The table lists lattice parameter a, density and minimum direct gap for 11 crystals of space group R3m, calculated with PW91 in GPAW 26.7.0.

| crystal | a (Å) | density (g/cm³) | minimum direct gap (eV) |
|---|---|---|---|
| AlBN2 | 2.8685 | 3.27 | 4.0 |
| AlBP2 | 3.5395 | 2.55 | 1.4 |
| BaHfN2 | 3.6817 | 7.11 | 2.3 |
| AlBAs2 | 3.7185 | 4.17 | 0.5 |
| GaAlP2 | 3.9053 | 3.13 | 1.7 |
| GaAlAs2 | 4.0629 | 4.32 | 0.7 |
| ZnCdSeS | 4.1109 | 4.88 | 1.0 |
| AlGaSbP | 4.1311 | 4.12 | 0.3 |
| AlGaSbAs | 4.2183 | 4.57 | 0.3 |
| GeTe | 4.2197 | 5.94 | 0.8 |
| InAlSb2 | 4.5256 | 4.88 | 0.2 |

There is a tendency for the lattice parameter a to be smaller in crystals whose minimum direct gap is larger. Compare ZnCdSeS with AlBAs2. With 1.0 eV, ZnCdSeS has a larger minimum direct gap than AlBAs2 (0.5 eV), and still its lattice parameter a of 4.1109 Å is larger than that of AlBAs2, which is 3.7185 Å. Likewise, GeTe has a larger minimum direct gap than AlGaSbP (0.8 eV and 0.3 eV), but the lattice parameter a of GeTe is larger, at 4.2197 Å for GeTe against 4.1311 Å for AlGaSbP. The minimum direct gap ranges from 0.2 eV for InAlSb2 up to 4.0 eV for AlBN2.